The table below gives the density of states near the Fermi level, work function and mean nearest-neighbour distance of 8 films that contain oxygen, as calculated with PBEsol in the unnamed plane-wave code.

| crystal | crystal structure | film | DOS within 0.2 eV of the Fermi level (states/eV per atom) | work function (eV) | mean nearest-neighbour distance (Å) |
|---|---|---|---|---|---|
| Sr2VO4(001) | I4/mmm | 12.6 Å | 0.356 | 1.841 | 2.096 |
| Ca2CuO3(100) | Immm | 8.1 Å | 0.235 | 3.342 | 1.991 |
| In2AgAuO4(11-20) | P-6m2 | 8.2 Å | 0.091 | 4.596 | 2.055 |
| NbO(110) | – | 8 Å, Nb at the surface | 0.684 | 3.399 | 2.051 |
| Zr3O2(10-11) | R-3c | 6.9 Å | 0.683 | 2.961 | 2.151 |
| TiWO4(100) | Pmma | 3.9 Å | 0.195 | 4.485 | 1.848 |
| TiRuO4(010) | – | 13 Å, O at the surface | 0.554 | 5.608 | 1.902 |
| WO2(110) | – | 10 Å, O at the surface | 0.353 | 4.887 | 1.941 |

The mean nearest-neighbour distance generally decreases as the work function increases. Where the work function is larger, the mean nearest-neighbour distance is for the most part smaller. An exception is found in In2AgAuO4(11-20) and Ca2CuO3(100). The work function of In2AgAuO4(11-20) is larger (4.596 eV against 3.342 eV), but its mean nearest-neighbour distance, at 2.055 Å, is larger than that of Ca2CuO3(100), at 1.991 Å.